The table below has 9 point defects in crystals that contain carbon in it. The columns are defect formation energy and density of states near the Fermi level. None of it is measured. It all comes from PBE runs in CP2K.

| crystal | crystal structure | defect | defect formation energy (eV) | DOS within 0.4 eV of the Fermi level (states/eV per atom) |
|---|---|---|---|---|
| Ti2C | Fd-3m | Ti vacancy, cell of 23 atoms | 3.8 | 0.718 |
| WSiC2 | P6_3mc | Si interstitial, cell of 33 atoms | 1.4 | 0.356 |
| Nb2V2CN3 | Cm | N vacancy (next to 2 Nb and 4 V), cell of 31 atoms | 1.3 | 0.507 |
| BaHfCCl | R3m | Cl vacancy, cell of 27 atoms | 3.9 | 0.415 |
| Ca2Si3C | R32 | C vacancy, cell of 23 atoms | −0.9 | 0.278 |
| WC | WC type | W vacancy, −3% biaxial strain in the (0001) plane, cell of 35 atoms | 6.0 | 0.242 |
| TiTaNbC3 | P3m1 | Ta-on-Nb antisite, cell of 24 atoms | −0.3 | 0.324 |
| SiC | Imm2 | C-on-Si antisite (site 1 of 3), cell of 30 atoms | −0.4 | 0.037 |
| Zr2Hf3C2N3 | Cm | Hf vacancy (site 3 of 3), cell of 29 atoms | 4.7 | 0.200 |

What about the density of states near the Fermi level and the defect formation energy? In this table I don't see a clear link between them. Which crystal has the highest density of states near the Fermi level? That's the Ti vacancy in Ti2C, at 0.718 states/eV per atom. The lowest belongs to the C-on-Si antisite in SiC, at 0.037 states/eV per atom.